## Point defects in crystals that contain iodine, calculated change in volume per atom and distance to the site's neighbours

Calculations with PET-OMat-S+D3(BJ) in UPET gave the change in volume per atom and distance to the site's neighbours shown here. The set covers 12 point defects in crystals that contain iodine.

```
crystal,crystal structure,defect,change in volume (%),mean distance to neighbours (Å)
CsGeI3,R3m,16.7% S,-8.31,2.34
ThSnI6,P-31c,"Zr-doped, cell of 32 atoms",-2.22,2.87
CuI,wurtzite,"Se-doped, cell of 36 atoms",-1.53,2.32
BiI,P-1,"Te-doped, cell of 32 atoms",-1.38,3.00
BiIO,P4/nmm,"Sn-doped, cell of 24 atoms",-0.71,2.32
PbI2,P6_3mc,"Bi-doped, cell of 24 atoms",-0.69,3.13
Mg2IBr3,P3m1,11.1% S,-0.51,2.40
CdPbI4,P3m1,"Au-doped, cell of 24 atoms",-0.17,3.03
SbI3,R-3,"Pb-doped, −0.5% biaxial strain in the (0001) plane, cell of 32 atoms",0.42,3.18
Ga2SnI6,R3,"In-doped, cell of 36 atoms",1.23,3.41
PtI2,P-1,"Bi-doped, cell of 36 atoms",2.88,3.02
Ca2AsI,P3m1,25% Sn,3.27,3.06
```

Top of the range in change in volume per atom: Ca2AsI with 25% Sn, 3.27 %. Bottom: CsGeI3 with 16.7% S, -8.31 %. In most cases, where the change in volume per atom is larger, the distance to the site's neighbours is larger. Sn-doped BiIO goes against this. Its change in volume per atom is larger than that of Zr-doped ThSnI6 (-0.71 % against -2.22 %). Yet its distance to the site's neighbours is smaller (2.32 Å against 2.87 Å).